Crystals that contain magnesium: elastic constant C12, Debye temperature, mean nearest-neighbour distance and elastic constant C33

The elastic constant C12, Debye temperature, mean nearest-neighbour distance and elastic constant C33 given here for 6 crystals that contain magnesium are computed values. They come from PBEsol calculations carried out with GPAW 26.7.0.

| crystal | C12 (GPa) | elastic Debye temperature (K) | mean nearest-neighbour distance (Å) | C33 (GPa) |
|---|---|---|---|---|
| Mg2CdTe2Se (P3m1) | 32 | 186.3 | 2.683 | 65 |
| K2MgH2F2 (I4/mmm) | 20 | 416.1 | 2.214 | 48 |
| MgCd2Te2S (I-4m2) | 27 | 179.6 | 2.666 | 55 |
| MgHg2SeS2 (I-4m2) | 37 | 180.7 | 2.523 | 62 |
| MgHgSn2As4 (I-4) | 45 | 216.4 | 2.618 | 71 |
| MgSb2O6 (P-42_1m) | 144 | 542.9 | 1.936 | 297 |

In this table, the Debye temperature mostly falls as the mean nearest-neighbour distance rises. A few crystals may depart from this. Compare Mg2CdTe2Se with MgCd2Te2S. The mean nearest-neighbour distance is 2.683 Å for Mg2CdTe2Se and 2.666 Å for MgCd2Te2S. The Debye temperature, however, is 186.3 K for Mg2CdTe2Se and 179.6 K for MgCd2Te2S, so that of Mg2CdTe2Se is higher.